The table covers 9 crystals of space group Imm2. Its columns give the volume per atom, density and minimum direct gap, computed with PBEsol in GPAW. Unlike the other values, the mean atomic mass is simply worked out from the formula.

\begin{tabular}{lrrrr}
\hline
crystal & volume per atom (Å³) & density (g/cm³) & mean atomic mass (u) & minimum direct gap (eV) \\
\hline
Lu4Cu4Se7S & 24.650 & 6.479 & 96.18 & 1.256 \\
TiSiO4 & 21.175 & 1.829 & 23.32 & 3.988 \\
SiGe9 & 22.650 & 4.998 & 68.18 & 0.241 \\
Cd3SeS2 & 25.683 & 5.176 & 80.05 & 0.764 \\
Mg2Cd3SeS4 & 19.363 & 5.086 & 59.31 & 0.825 \\
Hf2SeS3 & 22.826 & 6.452 & 88.69 & 0.151 \\
Al2InAs3 & 24.488 & 4.448 & 65.59 & 1.039 \\
Zn2CdS3 & 20.854 & 4.504 & 56.56 & 1.568 \\
Zn2BeSeS2 & 18.370 & 4.261 & 47.14 & 2.551 \\
\hline
\end{tabular}

- The largest minimum direct gap belongs to TiSiO4, with 3.988 eV. The smallest minimum direct gap belongs to Hf2SeS3, with 0.151 eV.
- Crystals with a larger minimum direct gap tend to have a lower mean atomic mass. The rule is not strict.
- Lu4Cu4Se7S is an exception. Its minimum direct gap is larger than that of SiGe9 (1.256 eV against 0.241 eV). Yet its mean atomic mass is higher: 96.18 u against 68.18 u.

A calculation cannot show that a crystal can be made. Some of those listed exist only on paper.